# Computed density of states near the Fermi level and density for a set of crystals of space group I4/mmm

The table below lists the density of states near the Fermi level and density of 7 crystals of space group I4/mmm, calculated with PBE in VASP. It should be added that the mean atomic mass follows from the formula alone and is not an outcome of the calculations.

| crystal | DOS within 0.2 eV of the Fermi level (states/eV per atom) | mean atomic mass (u) | density (g/cm³) |
|---|---|---|---|
| Pd2Pt | 2.102 | 136 | 14.7 |
| YCo2Pb2 | 0.809 | 124 | 9.7 |
| LaPd2As2 | 0.337 | 100 | 8.4 |
| TlCu2Te2 | 0.349 | 117 | 7.6 |
| LaRh2Si2 | 0.540 | 80 | 7.5 |
| TlCu2Se2 | 0.490 | 98 | 7.4 |
| TlCu2S2 | 0.611 | 79 | 6.6 |

The density ranges from 6.6 g/cm³ for TlCu2S2 to 14.7 g/cm³ for Pd2Pt. In the majority of cases, the crystals of higher mean atomic mass are also those of higher density.

One departure from the trend concerns TlCu2Te2 and LaPd2As2. With 117 u against 100 u, TlCu2Te2 has the higher mean atomic mass, but its density (7.6 g/cm³) is lower than that of LaPd2As2 (8.4 g/cm³). The heavier atoms of TlCu2Te2 are offset by the volume they occupy, 25.497 Å³ per atom against 19.910 Å³ for LaPd2As2. For this reason TlCu2Te2 is the less dense crystal.